**The distance to the site's neighbours and change in volume per atom of silver-doped crystals**

For 6 silver-doped crystals, the distance to the site's neighbours and change in volume per atom were calculated with MACE-MPA-0 using MACE 0.3.16, and the results are collected in the following table.

```
crystal  crystal structure                      defect  mean distance to neighbours (Å)  change in volume (%)
SiGeO4                Cmmm  Ag-doped, cell of 24 atoms                            2.033                 5.297
ZnS            zinc blende  Ag-doped, cell of 54 atoms                            2.492                 1.177
Al2Pt         antifluorite  Ag-doped, cell of 24 atoms                            2.670                 0.953
AlMo3                Pm-3n  Ag-doped, cell of 32 atoms                            2.816                 0.533
MgMnTe2              P-4m2  Ag-doped, cell of 32 atoms                            2.817                 0.038
CdGeAs2              I-42d  Ag-doped, cell of 40 atoms                            2.590                −0.584
```

On the whole, a larger distance to the site's neighbours goes with a smaller change in volume per atom in this table. An exception to the tendency is found in Ag-doped AlMo3 and Ag-doped CdGeAs2, where the distance to the site's neighbours is larger for Ag-doped AlMo3 (2.816 Å versus 2.590 Å) while the change in volume per atom of Ag-doped AlMo3 is larger (0.533 % versus −0.584 %). At one end of the range lies Ag-doped SiGeO4, with a change in volume per atom of 5.297 %. At the other lies Ag-doped CdGeAs2, with −0.584 %.